## Lattice parameter a, density of states near the Fermi level and density for crystals of space group R-3m that contain sulfur

Using VASP with r2SCAN+rVV10, we calculated the lattice parameter a, density of states near the Fermi level and density of 6 crystals of space group R-3m that contain sulfur, and the results are collected in the table.

| crystal | a (Å) | DOS within 0.2 eV of the Fermi level (states/eV per atom) | density (g/cm³) |
|---|---|---|---|
| S | 3.592 | 0.42 | 3.18 |
| GeSb2S4 | 3.448 | 0.36 | 4.66 |
| CuS2 | 3.388 | 0.59 | 4.38 |
| NbS2 | 3.374 | 0.60 | 4.36 |
| TaS2 | 3.369 | 0.49 | 6.81 |
| Mo2PS2 | 3.163 | 0.53 | 5.75 |

Sorting by density shows a tendency: the higher the density, the smaller the lattice parameter a, with some departures. For GeSb2S4 (density 4.66 g/cm³, lattice parameter a 3.448 Å) and NbS2 (density 4.36 g/cm³, lattice parameter a 3.374 Å), the tendency fails: the higher density belongs to GeSb2S4, yet its lattice parameter a is larger. TaS2 has the highest density in the table, at 6.81 g/cm³, and S the lowest, at 3.18 g/cm³.